Calculated values of maximum atomic spin moment and formation energy for crystals that contain barium

For 13 crystals that contain barium, the table gives the maximum atomic spin moment and formation energy. The values come from calculations with HSE06, carried out in the unnamed plane-wave code.

| crystal | structure | max. spin moment of an atom (μB) | formation energy (eV/atom) |
|---|---|---|---|
| Ba2RuBO6 | Fm-3m | 1.7 | −1.5727 |
| Ba2TlRuO6 | Fm-3m | 1.8 | −1.7113 |
| Ba2Fe2Se2Cl2O | I4/mmm | 3.6 | −1.8021 |
| BaCaInRuO6 | F-43m | 1.8 | −1.9243 |
| Ba2SrFe3O9 | P-3m1 | 3.7 | −1.9922 |
| BaSr2Fe3O9 | P-3m1 | 3.7 | −2.0188 |
| BaCaGaRuO6 | F-43m | 1.8 | −2.0204 |
| Ba2SrRuO6 | R-3 | 1.2 | −2.1077 |
| Ba2Fe2Se2OF2 | I4/mmm | 3.5 | −2.3811 |
| BaYFe2O5 | P4/mmm | 3.9 | −2.4728 |
| BaCoF6 | R-3m | 3.6 | −2.6914 |
| Ba2Al3FeO8 | P3 | 3.9 | −2.8929 |
| BaY2NiO5 | Immm | 1.7 | −2.9833 |

Among these crystals, Ba2RuBO6 reaches the highest formation energy. The crystal with the lowest formation energy is BaY2NiO5. No clear trend links the maximum atomic spin moment to the formation energy here. Averaged over the 5 crystals that contain ruthenium, the formation energy is −1.8673 eV/atom. For the remaining crystals the mean is −2.4043 eV/atom. BaSr2Fe3O9 and BaCaGaRuO6 have nearly the same formation energy, −2.0188 eV/atom and −2.0204 eV/atom. Their maximum atomic spin moments differ clearly, at 3.7 μB and 1.8 μB. Calculations of this kind do not show whether all of these crystals can be made. Some of them exist only on paper.